Density, mean nearest-neighbour distance and effective electron mass of crystals of three elements: calculated values

The following table covers 8 crystals of three elements. The density, mean nearest-neighbour distance and effective electron mass given there were calculated in SIESTA with LDA.

| crystal | structure | density (g/cm³) | mean nearest-neighbour distance (Å) | electron mass (mₑ) |
|---|---|---|---|---|
| ScTaO4 | Pc | 7.72 | 1.9831 | 1.2 |
| Ti2N2O | Cmc2_1 | 2.91 | 1.8322 | 0.9 |
| NbNO | C2/m | 5.14 | 1.9322 | 0.7 |
| Al3BN4 | Cmc2_1 | 3.41 | 1.7189 | 0.6 |
| ZrCdO3 | R3c | 6.66 | 2.0742 | 0.4 |
| Cd3Br4F2 | I4/mmm | 4.54 | 2.3899 | 0.2 |
| Zn6TeS5 | P31m | 4.64 | 2.3332 | 0.2 |
| Cd5Se2S3 | R3m | 5.34 | 2.5295 | 0.1 |

The effective electron mass and the mean nearest-neighbour distance tend to move in opposite directions: crystals with a larger effective electron mass mostly show a smaller mean nearest-neighbour distance. This does not hold for ScTaO4 and Al3BN4. The effective electron mass of ScTaO4 is larger, at 1.2 mₑ against 0.6 mₑ, but its mean nearest-neighbour distance is larger, at 1.9831 Å against 1.7189 Å. The mean nearest-neighbour distance is largest for Cd5Se2S3 and smallest for Al3BN4, at 2.5295 Å and 1.7189 Å.